# Crystals of space group C2/m that contain oxygen compared by band gap and mean nearest-neighbour distance

This table covers 10 crystals of space group C2/m that contain oxygen. Its columns give the band gap and mean nearest-neighbour distance, computed with r2SCAN using VASP. The mean atomic mass is given by the composition. The calculations do not produce it.

```
crystal     band gap (eV)  mean atomic mass (u)  mean nearest-neighbour distance (Å)
Ca2AgO3              0.00                  39.3                                2.227
SrBiO3               0.56                  68.9                                2.219
Al3WMo2O12           0.00                  36.0                                1.882
HfTiGe2O8            1.97                  41.6                                1.922
Sc2Ti2O7             4.16                  27.1                                1.876
HfTa3O8              0.00                  70.8                                2.024
V3MoO8               0.00                  31.4                                1.936
IrRu3O8              0.00                  52.0                                1.944
LiO                  3.23                  11.5                                1.732
Ta2O5                3.61                  63.1                                1.873
```

The band gap and the mean nearest-neighbour distance tend to go opposite ways. A larger band gap usually comes with a smaller mean nearest-neighbour distance. There can be exceptions. SrBiO3 and Al3WMo2O12 break the pattern. The band gap of SrBiO3 is larger: 0.56 eV against 0.00 eV. But its mean nearest-neighbour distance is larger: 2.219 Å against 1.882 Å.